### Table of degree of spin polarisation near the Fermi level and maximum atomic spin moment for crystals of space group Pmn2_1

Calculations with r2SCAN in the unnamed plane-wave code gave degree of spin polarisation near the Fermi level and maximum atomic spin moment for 6 crystals of space group Pmn2_1, as tabulated below. The calculations used structures previously relaxed with PBEsol.

```json
[
  {"crystal": "NbMnGa2", "degree of spin polarisation (%)": 9.5, "max. spin moment of an atom (μB)": 3.02},
  {"crystal": "ScVSn2", "degree of spin polarisation (%)": 35.6, "max. spin moment of an atom (μB)": 1.80},
  {"crystal": "MnFeP2", "degree of spin polarisation (%)": 55.1, "max. spin moment of an atom (μB)": 1.12},
  {"crystal": "MnCoSeC", "degree of spin polarisation (%)": 55.1, "max. spin moment of an atom (μB)": 2.35},
  {"crystal": "MnCoTeC", "degree of spin polarisation (%)": 12.4, "max. spin moment of an atom (μB)": 2.56},
  {"crystal": "FeCoB2", "degree of spin polarisation (%)": 57.6, "max. spin moment of an atom (μB)": 1.67}
]
```

Crystals with a higher degree of spin polarisation near the Fermi level mostly have a smaller maximum atomic spin moment. MnCoSeC and ScVSn2 do not fit this pattern. Degree of spin polarisation near the Fermi level is higher for MnCoSeC (55.1 % against 35.6 %), while its maximum atomic spin moment is larger (2.35 μB against 1.80 μB). The largest maximum atomic spin moment in the table belongs to NbMnGa2 at 3.02 μB, the smallest to MnFeP2 at 1.12 μB.